## Minimum direct gaps of crystals of space group Pm-3m

The table below lists the minimum direct gaps of 9 crystals of space group Pm-3m, calculated with HSE06@PBE in GPAW. Structural relaxation was done beforehand, with PBEsol. No calculation was needed for the mean atomic mass, which is obtained from the formula.

```
crystal	minimum direct gap (eV)	mean atomic mass (u)
SrCd3F8	5.65	48.07
Ca3PH3	4.05	22.03
Mg3PH3	3.51	15.27
Sr3CaSe4	3.09	77.35
Ca3PCl3	2.86	36.79
Ca3NCl3	2.77	34.37
Ca3BiCl3	2.72	62.22
Sr4Te3Se	2.53	101.53
Ca4Te3Se	2.47	77.76
```

The mean atomic mass and the minimum direct gap broadly move in opposite directions. A crystal with a higher mean atomic mass will usually have a smaller minimum direct gap, though not always. Compare SrCd3F8 with Mg3PH3: SrCd3F8 has the higher mean atomic mass (48.07 u against 15.27 u) but the larger minimum direct gap (5.65 eV against 3.51 eV). Of the crystals in the table, SrCd3F8 has the largest minimum direct gap (5.65 eV) and Ca4Te3Se the smallest minimum direct gap (2.47 eV). The mean minimum direct gap is 2.99 eV among the 6 crystals that contain calcium and 3.90 eV among the remainder.